Crystals that contain antimony, calculated volume per atom and density

Listed are 15 crystals that contain antimony with their volume per atom and density, as calculated with PBE in VASP. The mean atomic mass is derived from the formula rather than computed.

```
crystal	structure	mean atomic mass (u)	volume per atom (Å³)	density (g/cm³)
Al6SbAs2P3	Pm	44	23.1	3.15
Al3GaSb2P2	R3m	57	25.4	3.73
Al2Sb4As3P3	P3m1	72	31.4	3.79
AlIn3SbP3	Pmm2	73	27.2	4.47
Al3Ga3Sb5P	P3m1	77	28.6	4.50
AlGa5Sb3P3	Cm	69	25.0	4.61
Ga4Sb2AsP	Pm	79	25.9	5.03
Ga4Sb3P	Amm2	84	27.6	5.07
AlGaIn6Sb4As4	Pm	98	31.3	5.21
Ga4SbN3	P-43m	55	15.6	5.88
Sb3As	R-3m	110	30.0	6.09
SrLaZnSbO6	F-43m	51	13.1	6.45
GeSb2Te4	R-3m	118	30.4	6.45
Ba2AlSbO6	P4/mmm	52	13.4	6.46
InCu9SnSb	P4mm	77	14.7	8.73
```

Al2Sb4As3P3 has the largest volume per atom in the table, 31.4 Å³. The smallest volume per atom, 13.1 Å³, belongs to SrLaZnSbO6. Crystals with a larger volume per atom mostly have a higher mean atomic mass. The trend does not hold for Al2Sb4As3P3 and Ga4Sb3P. With 31.4 Å³ against 27.6 Å³, the volume per atom of Al2Sb4As3P3 is larger, while its mean atomic mass, 72 u against 84 u, is lower. The volume per atom is larger for Al3GaSb2P2 (25.4 Å³) than for InCu9SnSb (14.7 Å³), but the mean atomic mass is lower for Al3GaSb2P2 (57 u) than for InCu9SnSb (77 u), so this pair is another exception.

Volumes from PBE tend to be slightly larger than measured ones, which makes the densities slightly too low.